Crystals with the cubic perovskite structure and their lattice parameter a and band gap

This table gives lattice parameter a and band gap for 9 crystals with the cubic perovskite structure. The values are not measured. They were calculated with WC, using Quantum ESPRESSO. The mean atomic mass follows from the chemical formula alone, so it is not a calculated result.

| crystal | a (Å) | mean atomic mass (u) | band gap (eV) |
|---|---|---|---|
| KMgF3 | 3.994 | 24.08 | 7.1 |
| SrHfO3 | 4.111 | 62.82 | 3.8 |
| SrZrO3 | 4.135 | 45.37 | 3.3 |
| TiGeO3 | 3.843 | 33.70 | 2.0 |
| SrTiO3 | 3.897 | 36.70 | 1.9 |
| BaVO3 | 3.911 | 47.25 | 0.0 |
| YCuO3 | 3.740 | 40.09 | 0.0 |
| AlGaO3 | 3.644 | 28.94 | 0.0 |
| SrRuO3 | 3.917 | 47.34 | 0.0 |

SrZrO3 has the largest lattice parameter a, 4.135 Å. AlGaO3 has the smallest, 3.644 Å. When the crystals are compared by lattice parameter a, those with a larger lattice parameter a mostly also have a larger band gap. Compare SrRuO3 and TiGeO3. SrRuO3 has the larger lattice parameter a, 3.917 Å against 3.843 Å. Its band gap, however, is smaller: 0.0 eV against 2.0 eV. For the 4 crystals that contain strontium, the mean lattice parameter a is 4.015 Å, compared with 3.826 Å for the others.